For 8 crystals that contain nitrogen I calculated the density of states near the Fermi level and maximum atomic spin moment with LDA, using FLEUR, and collected the results in the table below. Before these calculations, the structures had been relaxed with a different method, PBEsol.

| crystal | structure | DOS within 0.2 eV of the Fermi level (states/eV per atom) | max. spin moment of an atom (μB) |
|---|---|---|---|
| TiVN2 | P-3m1 | 0.793 | 0.00 |
| ZrHfV2N4 | P4/mmm | 0.748 | 0.00 |
| TiTaN2O | Fmmm | 0.588 | 0.00 |
| TiAl3N4 | P-43m | 0.487 | 0.00 |
| Mn3PdN | Pm-3m | 1.397 | 2.08 |
| Hf2Nb2VN5 | I4/mmm | 0.503 | 0.00 |
| Cr4CN3 | Cmmm | 0.898 | 1.43 |
| Cr4C3N | Pm-3m | 1.107 | 0.87 |

Looking down the columns, crystals with a higher density of states near the Fermi level usually also show a larger maximum atomic spin moment. Compare Cr4C3N with Cr4CN3. Although Cr4C3N has the higher density of states near the Fermi level, 1.107 states/eV per atom against 0.898 states/eV per atom, its maximum atomic spin moment of 0.87 μB is smaller than that of Cr4CN3, 1.43 μB. If you sort by density of states near the Fermi level, Mn3PdN comes out on top with 1.397 states/eV per atom and TiAl3N4 at the bottom with 0.487 states/eV per atom. The mean density of states near the Fermi level is 0.623 states/eV per atom for the 3 crystals that contain titanium and 0.931 states/eV per atom for all the others.